I calculated the band gap, ionisation energy and electron affinity of 12 films with (10-10) faces with r2SCAN, using the unnamed code, and the values are collected below. The crystal structures had been relaxed with PBEsol before these calculations.

| crystal | crystal structure | film | band gap (eV) | ionisation energy (eV) | electron affinity (eV) |
|---|---|---|---|---|---|
| CdSe(10-10) | wurtzite | 14.9 Å | 1.484 | 5.94 | 4.45 |
| CdTe(10-10) | P3_121 | 17.0 Å | 1.137 | 5.03 | 3.89 |
| WTeO6(10-10) | R-3 | 5.9 Å | 2.383 | 8.92 | 6.54 |
| Sn3Te2S(10-10) | P-3m1 | 15.0 Å | 0.164 | 4.26 | 4.10 |
| Ga4InN5(10-10) | – | 14 Å, In at the surface | 0.820 | 4.85 | 4.03 |
| CrF3(10-10) | R-3c | 5.7 Å | 1.280 | 7.00 | 5.72 |
| RbKRhF6(10-10) | – | 10 Å, Rb at the surface | 0.393 | 5.30 | 4.91 |
| Sn3Te2Se(10-10) | P-3m1 | 15.1 Å | 0.218 | 4.27 | 4.05 |
| GaN(10-10) | wurtzite | 5.5 Å | 2.303 | 5.96 | 3.66 |
| AlGa3In2N6(10-10) | P31m | 9.9 Å | 1.589 | 5.57 | 3.98 |
| K2RhF6(10-10) | – | 10 Å, K at the surface | 0.410 | 5.74 | 5.33 |
| CsKRhF6(10-10) | – | 10 Å, Cs at the surface | 0.369 | 4.85 | 4.48 |

At the top of the range in band gap is WTeO6(10-10) with 2.383 eV, at the bottom Sn3Te2S(10-10) with 0.164 eV. Broadly, the ionisation energy rises with the band gap across the table, though not in every case. One exception is CdTe(10-10): its band gap is larger than that of K2RhF6(10-10) (1.137 eV against 0.410 eV), yet its ionisation energy is lower (5.03 eV against 5.74 eV). I also see the tendency broken for Ga4InN5(10-10) against RbKRhF6(10-10). With 0.820 eV, Ga4InN5(10-10) has a larger band gap than RbKRhF6(10-10) (0.393 eV), while its ionisation energy (4.85 eV) is lower than that of RbKRhF6(10-10) (5.30 eV). The 3 crystals that contain potassium have a mean band gap of 0.391 eV, the others one of 1.264 eV.